**Calculated work function and density of states near the Fermi level for single layers**

In this experiment 8 single layers were calculated with PBEsol in GPAW, and their work function and density of states near the Fermi level are set out below. Before these calculations, all structures were relaxed with r2SCAN.

```
crystal      work function (eV)  DOS within 0.2 eV of the Fermi level (states/eV per atom)
VCl3                       5.72                                                        1.1
VF3                        5.73                                                        0.9
Ti2MoS6                    6.15                                                        0.8
Nb2MoS6                    6.20                                                        0.7
NbWSe4                     5.47                                                        0.6
SiSn2Te4Se2                5.07                                                        0.3
ZrSn2Te4Se2                5.26                                                        0.3
HfSn2Te4Se2                5.24                                                        0.3
```

Dividing the table by whether the crystals contain tellurium gives a mean density of states near the Fermi level of 0.3 states/eV per atom for the 3 that do and 0.8 states/eV per atom for those that do not. On the whole, the density of states near the Fermi level is higher where the work function is larger. Nb2MoS6 and VCl3 do not fit the pattern. With 6.20 eV, Nb2MoS6 has a larger work function than VCl3 with 5.72 eV, yet the density of states near the Fermi level of Nb2MoS6 (0.7 states/eV per atom) is lower than that of VCl3 (1.1 states/eV per atom).